Maximum zone-centre phonon frequency without LO shift, density and mean nearest-neighbour distance of crystals that contain sulfur

For 11 crystals that contain sulfur, the maximum zone-centre phonon frequency without LO shift, density and mean nearest-neighbour distance were calculated with MACE-MPA-0 using MACE 0.3.16, and the results are collected in the table below.

| crystal | max. phonon at Γ, no LO shift (cm⁻¹) | density (g/cm³) | mean nearest-neighbour distance (Å) |
|---|---|---|---|
| InAgS2 (R-3m) | 246 | 5.82 | 2.708 |
| MoSnS4 (Imma) | 311 | 4.28 | 2.477 |
| SiGe2PbS5 (Cm) | 379 | 4.37 | 2.386 |
| Ca2SeS (P-6m2) | 203 | 2.59 | 2.850 |
| Sn4TeSeS2 (C2/m) | 163 | 5.60 | 2.987 |
| In6CS (P-6m2) | 569 | 5.54 | 2.486 |
| CaZn2HgS4 (P3m1) | 338 | 4.24 | 2.459 |
| LiAgSO4 (P6_3) | 1123 | 3.73 | 1.718 |
| SiGeSn2S8 (Cmm2) | 351 | 3.79 | 2.349 |
| PbSnS2 (R-3m) | 218 | 6.19 | 2.954 |
| ScTiSO6 (P312) | 669 | 3.97 | 1.806 |

On balance, a larger mean nearest-neighbour distance goes with a lower maximum zone-centre phonon frequency without LO shift in this set. One departure from the trend involves In6CS and CaZn2HgS4. The mean nearest-neighbour distance is 2.486 Å for In6CS and 2.459 Å for CaZn2HgS4, whereas the maximum zone-centre phonon frequency without LO shift is 569 cm⁻¹ and 338 cm⁻¹ respectively, so the maximum zone-centre phonon frequency without LO shift of In6CS is higher despite its larger mean nearest-neighbour distance.